### Calculated lattice parameter a and shear modulus of crystals of the ReO3 type

The following table gives the lattice parameter a and shear modulus of 10 crystals of the ReO3 type, as calculated with PBE in CP2K 2026.2.

```
crystal  a (Å)  shear modulus (GPa)
MoO3      3.83                110.4
OsO3      3.75                122.8
YH3       4.20                 14.2
WO3       3.81                131.1
ReO3      3.76                132.7
YBr3      5.58                 14.9
YF3       4.38                 28.2
YCl3      5.27                 16.6
TcO3      3.77                116.9
WSe3      4.94                 31.6
```

In most cases, a larger lattice parameter a was accompanied by a lower shear modulus. A comparison of YCl3 and YH3 gave a contrary result: YCl3 had a larger lattice parameter a (5.27 Å, against 4.20 Å for YH3), but its shear modulus was higher (16.6 GPa, against 14.2 GPa). The highest shear modulus in the table was found for ReO3 (132.7 GPa), the lowest for YH3 (14.2 GPa).